This page collects calculated density of states near the Fermi level and formation energy for 13 crystals of two elements. The calculations used revPBE as implemented in SIESTA.

<table>
<tr><th>crystal</th><th>structure</th><th>DOS within 0.2 eV of the Fermi level (states/eV per atom)</th><th>formation energy (eV/atom)</th></tr>
<tr><td>TaC</td><td>rock salt</td><td>0.32</td><td>-0.682</td></tr>
<tr><td>LiAg</td><td>CsCl type</td><td>0.29</td><td>-0.232</td></tr>
<tr><td>MoP</td><td>WC type</td><td>0.41</td><td>-0.657</td></tr>
<tr><td>Si3Sn</td><td>Pmma</td><td>0.14</td><td>0.114</td></tr>
<tr><td>TiN</td><td>zinc blende</td><td>0.45</td><td>-1.507</td></tr>
<tr><td>LiAl</td><td>P4/mmm</td><td>0.28</td><td>-0.084</td></tr>
<tr><td>InCu2</td><td>P6_3/mmc</td><td>0.22</td><td>0.105</td></tr>
<tr><td>LuMg3</td><td>Cu3Au type</td><td>0.79</td><td>-0.017</td></tr>
<tr><td>Ta2Cu</td><td>P4/mmm</td><td>0.64</td><td>0.737</td></tr>
<tr><td>WMo</td><td>Cmmm</td><td>0.53</td><td>-0.008</td></tr>
<tr><td>Ti2W3</td><td>I4/mmm</td><td>1.24</td><td>0.010</td></tr>
<tr><td>ReW</td><td>CsCl type</td><td>0.89</td><td>0.085</td></tr>
<tr><td>ZrIr</td><td>CsCl type</td><td>0.93</td><td>-0.801</td></tr>
</table>

Ta2Cu has the highest formation energy, at 0.737 eV/atom. TiN has the lowest, at -1.507 eV/atom. In this set, the density of states near the Fermi level does not follow the formation energy in any clear way.